This exercise uses calculated data for 15 crystals that contain silicon. The table gives band gaps, obtained with GLLB-SC in GPAW. The crystal structures were relaxed beforehand with rev-vdW-DF2. Note on the mass column: it comes from the formula alone, not from the calculations.

```
crystal	structure	mean atomic mass (u)	band gap (eV)
SiPbP2	R3m	74.31	0.8
MoSiBr4N2	Amm2	58.96	2.8
SiSnSe2F2	Pmn2_1	57.12	2.3
SiSnP2	R3m	52.19	1.2
CdSiCl6	R3	44.15	6.2
SiSnS2F2	Pmn2_1	41.49	2.5
MoSiN2Cl4	Amm2	36.73	3.1
GeSiC2	Pmm2	31.18	3.1
GeSiC2	Amm2	31.18	3.0
GeSiO3	R-3	29.74	4.7
MoSiN2F4	Amm2	28.51	3.9
SiC	P-6m2	20.05	3.4
SiC	P6_3/mmc	20.05	2.1
MoSiH4N2	Amm2	19.51	2.5
Si3C5	Cm	18.04	0.7
```

Look at the column for the band gap. Its largest entry, 6.2 eV, is that of CdSiCl6. Its smallest entry, 0.7 eV, is that of Si3C5. Sorting by the band gap does not put the mean atomic mass in any clear order. The two quantities appear unrelated here. A calculation like this cannot settle whether a crystal can be made. Several of the crystals here exist only on paper.